The table below lists the formation energy, effective hole mass and mean nearest-neighbour distance of 11 crystals that contain germanium, as calculated with rev-vdW-DF2 in VASP. Unlike the other quantities, the mean atomic mass is not calculated but derived from the chemical formula.

| crystal | structure | mean atomic mass (u) | formation energy (eV/atom) | hole mass (mₑ) | mean nearest-neighbour distance (Å) |
|---|---|---|---|---|---|
| GeBiSbTe4 | P2_1/m | 130.54 | -0.152 | 0.067 | 3.00 |
| Ge4Te3Se | Pmc2_1 | 94.04 | -0.129 | 0.112 | 2.74 |
| Ge4Te3Se | Pm | 94.04 | -0.131 | 0.144 | 2.77 |
| Ge3SnSe4 | P-1 | 81.56 | -0.299 | 0.334 | 2.62 |
| AlGePS | P3m1 | 40.66 | -0.521 | 0.390 | 2.34 |
| Ge3SnS4 | Pm | 58.10 | -0.438 | 0.447 | 2.48 |
| GeSeS | Pc | 61.22 | -0.304 | 0.467 | 2.30 |
| ZnGeO2 | C2/m | 42.50 | -1.215 | 0.878 | 2.04 |
| Ge3SnI8 | P-6m2 | 112.65 | -0.557 | 1.126 | 3.10 |
| CaGeCl4 | P4/nmm | 42.42 | -1.589 | 1.281 | 2.64 |
| MgHfGe2O5 | P3m1 | 47.56 | -2.138 | 4.677 | 2.03 |

A larger effective hole mass is, for the most part, accompanied by a lower formation energy. GeSeS departs from this trend. Its effective hole mass is larger than that of AlGePS (0.467 mₑ against 0.390 mₑ), yet its formation energy is higher (-0.304 eV/atom against -0.521 eV/atom).

A calculation of this type says nothing about whether a given crystal can be made, and some of those listed here exist only on paper.